The table below lists the transverse speed of sound and formation energy of 8 crystals of space group Imm2 that contain sulfur, all calculated with PET-OMat-S in UPET 0.3.1.

| crystal | transverse speed of sound (km/s) | formation energy (eV/atom) |
|---|---|---|
| In2Se2S | 1.6 | -0.528 |
| Al2Se2S | 2.3 | -0.910 |
| Cd3TeSeS | 1.7 | -0.557 |
| Hg7SeS6 | 1.5 | -0.132 |
| CdHg2S3 | 1.7 | -0.295 |
| Zn5TeSeS3 | 2.5 | -0.695 |
| Ga2Se2S | 2.2 | -0.607 |
| ZrHfS | 2.6 | -1.053 |

In this set, Hg7SeS6 has the highest formation energy, -0.132 eV/atom, and ZrHfS the lowest, -1.053 eV/atom. As a rough rule, crystals with a higher transverse speed of sound here tend to have a lower formation energy, though not in every case. Compare CdHg2S3 with In2Se2S. Although CdHg2S3 has the higher transverse speed of sound, 1.7 km/s against 1.6 km/s, its formation energy of -0.295 eV/atom is higher than that of In2Se2S, -0.528 eV/atom.